**Log entry: volume per atom and density of crystals of space group P3m1**

For 11 crystals of space group P3m1 I ran RPBE calculations in VASP to get the volume per atom and density. The values are in the table. I took the mean atomic mass from the formula, not from the calculations.

| crystal | mean atomic mass (u) | volume per atom (Å³) | density (g/cm³) |
|---|---|---|---|
| AlInAsP | 61.9 | 25.491 | 4.03 |
| CdCu2O3 | 47.9 | 13.859 | 5.74 |
| Ni2Pt2IrSi4 | 90.2 | 15.446 | 9.70 |
| Ta3NbC2 | 110.0 | 14.206 | 12.85 |
| HfSiC2 | 57.6 | 13.476 | 7.10 |
| AlBN2 | 16.5 | 8.492 | 3.22 |
| ZrSiC2 | 35.8 | 13.665 | 4.35 |
| TiSiC2 | 25.0 | 12.053 | 3.44 |
| WPN | 76.3 | 12.628 | 10.03 |
| TiMoN | 52.6 | 12.511 | 6.98 |
| GaInAsP | 72.6 | 25.880 | 4.66 |

The volume per atom of GaInAsP, 25.880 Å³, is the largest volume per atom here, while that of AlBN2, 8.492 Å³, is the smallest volume per atom. The volume per atom and the mean atomic mass tend to rise together in this table, although a few rows break the pattern.

CdCu2O3 and WPN do not fit the trend: volume per atom 13.859 Å³ against 12.628 Å³, yet mean atomic mass 47.9 u against 76.3 u, so the mean atomic mass of CdCu2O3 is lower. Replacing one element by the next in its group, TiSiC2 12.053 Å³, ZrSiC2 13.665 Å³, HfSiC2 13.476 Å³, changes the volume per atom without a consistent direction. Averaged over the 3 crystals that contain phosphorus, the volume per atom is 21.333 Å³. For the rest it is 12.963 Å³.

Whether every crystal here can be made is not something these calculations show. Some are only on paper.